For 15 films with (100) faces, the ionisation energy, surface energy and mean nearest-neighbour distance were calculated with PBE using GPAW 26.7.0, and the results are collected in the table below.

| crystal | crystal structure | film | ionisation energy (eV) | surface energy (J/m²) | mean nearest-neighbour distance (Å) |
|---|---|---|---|---|---|
| CdPb2As2(100) | Cmc2_1 | 6.7 Å | 4.080 | 0.398 | 2.758 |
| Al2B3As5(100) | C2 | 8.2 Å | 4.609 | 1.260 | 2.191 |
| Pb5Se4S(100) | Immm | 4.4 Å | 4.813 | 0.165 | 2.824 |
| MgSiN2(100) | Pna2_1 | 5.3 Å | 4.827 | 1.688 | 1.755 |
| HfNF(100) | Pmn2_1 | 6.6 Å | 4.874 | 1.541 | 2.002 |
| ZnHg2Te3(100) | Imm2 | 9.1 Å | 5.069 | 0.139 | 2.700 |
| Al2GaAs3(100) | I-4m2 | 8.1 Å | 5.237 | 0.655 | 2.466 |
| Al2InAs2P(100) | Imm2 | 6.1 Å | 5.288 | 0.705 | 2.463 |
| PbSbBrO2(100) | I4mm | 7.9 Å | 5.519 | 0.266 | 2.330 |
| AlB2N3(100) | Imm2 | 5.5 Å | 5.744 | 1.674 | 1.558 |
| InBiO3(100) | Pnma | 9.1 Å | 5.767 | 0.643 | 2.155 |
| ZnCd2S3(100) | I-4m2 | 4.1 Å | 5.941 | 0.289 | 2.377 |
| K5Br2Cl3(100) | C2/m | 13.3 Å | 6.301 | 0.291 | 3.092 |
| SiGeO4(100) | Cmmm | 6.1 Å | 8.162 | 0.757 | 1.765 |
| GeO2(100) | rutile | 9.0 Å | 8.328 | 0.818 | 1.877 |

On the whole, the mean nearest-neighbour distance tends to fall as the surface energy rises. CdPb2As2(100) and PbSbBrO2(100) go against this tendency. CdPb2As2(100) has the higher surface energy (0.398 J/m² against 0.266 J/m²), yet its mean nearest-neighbour distance is larger (2.758 Å against 2.330 Å). For ZnCd2S3(100), the surface energy is 0.289 J/m² and the mean nearest-neighbour distance 2.377 Å. For K5Br2Cl3(100), the figures are 0.291 J/m² and 3.092 Å, so a similar surface energy comes with a clearly different mean nearest-neighbour distance.